The table lists Poisson's ratio, elastic constant C11 and Young's modulus for 19 crystals of space group R-3m. All values are calculated with SevenNet-0 in SevenNet.

| crystal | Poisson's ratio | C11 (GPa) | Young's modulus (GPa) |
|---|---|---|---|
| HfAlC2 | 0.2838 | 414.6 | 283 |
| Mg2Ti3GaO8 | 0.3453 | 210.8 | 143 |
| TiSn3Te8 | 0.3721 | 19.5 | 9 |
| NaCrTe2 | 0.2912 | 56.9 | 42 |
| Ni5Cu3 | 0.3454 | 282.9 | 169 |
| LiTlF4 | 0.3912 | 98.9 | 38 |
| Al2Co5 | 0.3844 | 370.2 | 151 |
| RbKSn2O3 | 0.2174 | 64.0 | 31 |
| AlCuO2 | 0.3122 | 252.0 | 184 |
| ZnBeS2 | 0.3048 | 170.3 | 96 |
| ScZn2Al3O8 | 0.2960 | 292.6 | 211 |
| RbTaN2 | 0.3091 | 276.4 | 159 |
| Hf3V2N5 | 0.3736 | 346.7 | 195 |
| NaSbSe2 | 0.3033 | 65.6 | 44 |
| NaPd4Sb2 | 0.4048 | 135.0 | 36 |
| CrMoC2 | 0.4252 | 354.2 | 113 |
| BaPbF6 | 0.3737 | 61.7 | 34 |
| CsNaF2 | 0.3348 | 37.7 | 26 |
| Na2V3Cl8 | 0.3498 | 36.6 | 20 |

Of all entries, CrMoC2 has the highest Poisson's ratio and RbKSn2O3 the lowest Poisson's ratio, with 0.4252 and 0.2174. Poisson's ratio and Young's modulus show no clear relation in this table. Crystals that contain oxygen (4 of them) average 0.2927 in Poisson's ratio, against 0.3498 for the others.